Data set of crystals of three elements with volume per atom, shear modulus and longitudinal speed of sound

Each row holds one of 12 crystals of three elements, together with its volume per atom, shear modulus and longitudinal speed of sound. The values come from PET-MAD-S 1.6 calculations run in UPET 0.3.1.

| crystal | volume per atom (Å³) | shear modulus (GPa) | longitudinal speed of sound (km/s) |
|---|---|---|---|
| Ti4CN2 (I4/mmm) | 10.990 | 138.72 | 8.807 |
| Sc5GaN6 (Cm) | 12.969 | 65.30 | 7.685 |
| Hf3Si3N8 (R-3m) | 10.734 | 159.17 | 7.591 |
| Ta2Nb2N5 (Cm) | 11.235 | 131.00 | 6.570 |
| TaNbC2 (P4/mmm) | 11.204 | 134.94 | 6.121 |
| BaSrSi4 (C222_1) | 24.304 | 30.68 | 5.025 |
| Al5InSb6 (Pmm2) | 30.369 | 25.04 | 4.304 |
| In2AsP (P2_1/m) | 27.283 | 27.58 | 4.223 |
| ScZnAu (P6_3/mmc) | 17.806 | 36.36 | 3.963 |
| In3SbAs2 (P2/m) | 24.740 | 30.01 | 3.789 |
| Ag2PdSn (Pmn2_1) | 17.722 | 27.82 | 3.670 |
| AgInTe2 (P4/mmm) | 27.295 | 24.56 | 3.373 |

The highest longitudinal speed of sound in the table belongs to Ti4CN2, at 8.807 km/s, and the lowest to AgInTe2, at 3.373 km/s. A higher shear modulus usually goes with a higher longitudinal speed of sound in this table, with some exceptions. Against this tendency, In3SbAs2 has a higher shear modulus than Al5InSb6 (30.01 GPa against 25.04 GPa) but a lower longitudinal speed of sound (3.789 km/s against 4.304 km/s). In the comparison of TaNbC2 with Sc5GaN6, the tendency breaks down as well. The shear modulus is higher for TaNbC2 (134.94 GPa) than for Sc5GaN6 (65.30 GPa), but the longitudinal speed of sound of TaNbC2, 6.121 km/s, is lower than the 7.685 km/s found for Sc5GaN6.